Here we list volume per atom, maximum atomic spin moment and formation energy for 7 crystals of space group P2_1/c. The calculations used PBE+U and were run in VASP 6.6.1. The column for mean atomic mass is taken from the formula. No calculation was needed for it.

| crystal | volume per atom (Å³) | max. spin moment of an atom (μB) | mean atomic mass (u) | formation energy (eV/atom) |
|---|---|---|---|---|
| Sr2CoB2O6 | 13.01 | 2.7 | 32.0 | −2.83 |
| NaMn3O2F6 | 12.36 | 4.0 | 27.8 | −2.61 |
| NaVAg2F6 | 14.22 | 1.9 | 40.4 | −2.40 |
| Fe3CuO2F6 | 11.89 | 4.3 | 31.4 | −2.14 |
| K4Ni2O5 | 16.81 | 2.0 | 32.2 | −1.32 |
| Tl2Fe2O3 | 16.77 | 3.7 | 81.2 | −1.07 |
| K2Co2Ag4O5 | 17.75 | 2.5 | 54.4 | −0.81 |

In most cases, the mean atomic mass is higher where the volume per atom is larger. This is a tendency, not a rule. NaMn3O2F6 is an exception. Its volume per atom is larger than that of Fe3CuO2F6 (12.36 Å³ against 11.89 Å³). Yet its mean atomic mass is lower: 27.8 u against 31.4 u.